Crystals of two elements: Fermi velocity, density of states near the Fermi level and density

We report the Fermi velocity, density of states near the Fermi level and density of 14 crystals of two elements. The values were obtained from optPBE-vdW calculations in VASP. The mean atomic mass follows from the formula alone and does not come from the calculations.

```
crystal           mean Fermi velocity (×10⁵ m/s)  DOS within 0.2 eV of the Fermi level (states/eV per atom)  mean atomic mass (u)  density (g/cm³)
NbW (Fd-3m)                                 7.31                                                        0.7                   138           13.489
VW (Fd-3m)                                  4.98                                                        0.9                   117           13.101
HgO (CsCl type)                             1.61                                                        0.6                   108           12.816
Cu2Pt (I4/mmm)                              7.78                                                        0.4                   107           13.292
NbSe2 (R3m)                                 2.17                                                        1.0                    84            5.993
Cu2Pd (I4/mmm)                              8.65                                                        0.3                    78            9.711
CdO (CsCl type)                             1.40                                                        0.4                    64            8.339
CdO (rock salt)                             2.11                                                        0.3                    64            7.758
NiCu2 (I4/mmm)                              4.34                                                        0.7                    62            8.803
NbN (NiAs type)                             4.30                                                        0.2                    53            8.196
NbO2 (R3m)                                  2.16                                                        0.8                    42            5.406
ZnO (CsCl type)                             1.44                                                        0.4                    41            6.870
NiSi2 (fluorite)                            7.11                                                        0.3                    38            4.644
MnAl2 (P4/mmm)                              3.98                                                        0.5                    36            3.739
```

Crystals with a higher mean atomic mass tend to have a higher density as well. A departure from this pattern appears for NbSe2 and NiCu2. The mean atomic mass is higher for NbSe2 (84 u) than for NiCu2 (62 u), yet the density is lower for NbSe2 (5.993 g/cm³) than for NiCu2 (8.803 g/cm³). The comparison of NbSe2 and NiCu2 shows that atomic mass alone does not set the density. NbSe2 has the heavier atoms but also the larger volume per atom, at 23.168 Å³ against 11.681 Å³. Since density is mean atomic mass over volume per atom, the difference in volume decides the outcome. Along ZnO 6.870 g/cm³, CdO (CsCl type) 8.339 g/cm³, HgO 12.816 g/cm³, where only one element changes down a group, each step raises the density. The density is highest for NbW and lowest for MnAl2.